## Formation energy and volume per atom computed for a set of crystals of space group R3 that contain silicon

We report the formation energy and volume per atom of 10 crystals of space group R3 that contain silicon. All values were computed with SevenNet-0 in SevenNet.

| crystal | formation energy (eV/atom) | volume per atom (Å³) |
|---|---|---|
| Ni3PtSi4 | -0.431 | 12.279 |
| Cd2SiGeO6 | -1.730 | 11.279 |
| Si14GeSn | 0.208 | 19.599 |
| ZnCdSiGeO6 | -1.786 | 10.628 |
| Mg2HfSiO6 | -2.921 | 10.308 |
| Si5Sn3 | 0.306 | 23.433 |
| HfZn2SiO6 | -2.356 | 10.254 |
| Ru4Si3Ge | -0.588 | 13.634 |
| SiGe4Sn3 | 0.146 | 25.494 |
| CoNi3Si4 | -0.510 | 11.302 |

The volume per atom reaches its maximum of 25.494 Å³ for SiGe4Sn3. Its minimum, 10.254 Å³, belongs to HfZn2SiO6. A larger volume per atom usually goes with a higher formation energy in this set. Mg2HfSiO6 and HfZn2SiO6 run against this trend. Mg2HfSiO6 has the larger volume per atom (10.308 Å³ against 10.254 Å³). Yet its formation energy is lower (-2.921 eV/atom against -2.356 eV/atom). The mean volume per atom is 22.842 Å³ over the 3 crystals that contain tin. It is 11.383 Å³ over the remaining crystals.